**Mean nearest-neighbour distance and density of crystals that contain tin**

The mean nearest-neighbour distance and density tabulated here were calculated for 20 crystals that contain tin. The calculations used r2SCAN and were run in VASP. The column for mean atomic mass follows from each formula alone and is independent of the calculations.

```
crystal            mean nearest-neighbour distance (Å)  density (g/cm³)  mean atomic mass (u)
Si4GeSnPbC5 (Cm)                                 1.995             5.71                 47.58
Al6AuSn (P4/nmm)                                 2.844             5.70                 59.70
SiSn (P-3m1)                                     2.536             4.49                 73.40
Si3Sn5 (Cm)                                      2.632             4.84                 84.73
SnTe2O6 (Pa-3)                                   1.893             5.07                 52.21
CaSnN2 (R-3m)                                    2.047             4.01                 46.70
Ni9Sn2Sb (I4/mmm)                                2.583             9.75                 73.95
MgSn2PbTe4 (Cmmm)                                3.096             6.47                122.42
Hg4Sn2TeS5 (P3m1)                                2.811             7.95                110.64
LiMgAuSn (F-43m)                                 2.865             7.95                 86.73
GeSnSe2 (Cm)                                     2.684             5.60                 87.32
SnPbSe2 (P4/mmm)                                 3.045             7.11                120.96
ZnCdSnPbAs4 (I-4)                                2.551             6.05                100.42
CdSn3Te4 (P-43m)                                 2.958             4.70                122.37
W2GeSn3 (Cm)                                     2.787            11.95                132.74
Cd7Sn (P4/mmm)                                   3.123             8.36                113.20
Ge3Sn5Pb4 (P3m1)                                 2.770             6.70                136.69
Ti6AlSn (P-6m2)                                  2.881             5.21                 54.11
Sn4Te3Se (P4/mmm)                                3.095             6.28                117.08
Si8Sn5C (R3m)                                    2.395             4.17                 59.30
```

Crystals with a larger mean nearest-neighbour distance tend, on the whole, to have a higher mean atomic mass as well. Ti6AlSn and ZnCdSnPbAs4 illustrate an exception: the mean nearest-neighbour distance of Ti6AlSn (2.881 Å) is larger than that of ZnCdSnPbAs4 (2.551 Å), but the mean atomic mass of Ti6AlSn (54.11 u) is lower than that of ZnCdSnPbAs4 (100.42 u). Another exception is found in Cd7Sn and Ge3Sn5Pb4. Although Cd7Sn has the larger mean nearest-neighbour distance, at 3.123 Å compared with 2.770 Å, its mean atomic mass is lower, being 113.20 u against 136.69 u for Ge3Sn5Pb4. Al6AuSn and Hg4Sn2TeS5 are practically level in mean nearest-neighbour distance, with 2.844 Å and 2.811 Å, yet their mean atomic mass differs clearly, being 59.70 u for the former and 110.64 u for the latter. In terms of mean nearest-neighbour distance, Cd7Sn (3.123 Å) and SnTe2O6 (1.893 Å) mark the two ends of the range. These results do not establish that all the crystals listed can be made, and some of them exist only on paper.